Calculated band gap and ionisation energy for films with (110) faces

The following band gap and ionisation energy of 11 films with (110) faces were calculated with GPAW at the PBEsol level.

| crystal | crystal structure | film | band gap (eV) | ionisation energy (eV) |
|---|---|---|---|---|
| Ca3SnH2(110) | Cmcm | 20.7 Å | 0.191 | 2.93 |
| SrCaPBr(110) | – | 9 Å, Ca at the surface | 0.557 | 3.34 |
| InAs(110) | zinc blende | 8.6 Å | 0.848 | 4.92 |
| GaAgSe2(110) | I-42d | 4.2 Å | 2.205 | 6.01 |
| SiS2(110) | I-42d | 9.7 Å | 2.389 | 6.71 |
| Li2S(110) | antifluorite | 10.1 Å | 3.354 | 5.39 |
| YN(110) | rock salt | 6.9 Å | 0.957 | 2.86 |
| Ge(110) | diamond | 4.0 Å, H-capped | 1.791 | 4.89 |
| NaBS2(110) | P2_1/c | 8.5 Å | 2.035 | 5.10 |
| WSnTe2S2(110) | Imm2 | 5.4 Å | 0.537 | 5.26 |
| GeS2(110) | I-42d | 9.8 Å | 1.960 | 6.62 |

SiS2(110) has the highest ionisation energy in the table (6.71 eV), and YN(110) has the lowest ionisation energy (2.86 eV). Crystals with a higher ionisation energy mostly have a larger band gap as well, though not without exception. Compare WSnTe2S2(110) with YN(110): the ionisation energy is 5.26 eV against 2.86 eV, while the band gap is 0.537 eV against 0.957 eV, so the band gap of WSnTe2S2(110) is smaller despite its higher ionisation energy. Another counterexample comes from GeS2(110), whose ionisation energy (6.62 eV) is higher than that of Li2S(110) (5.39 eV). Its band gap, however, is smaller, at 1.960 eV versus 3.354 eV for Li2S(110). Averaged over the 5 crystals that contain sulfur, the ionisation energy is 5.82 eV, compared with 4.16 eV for the rest.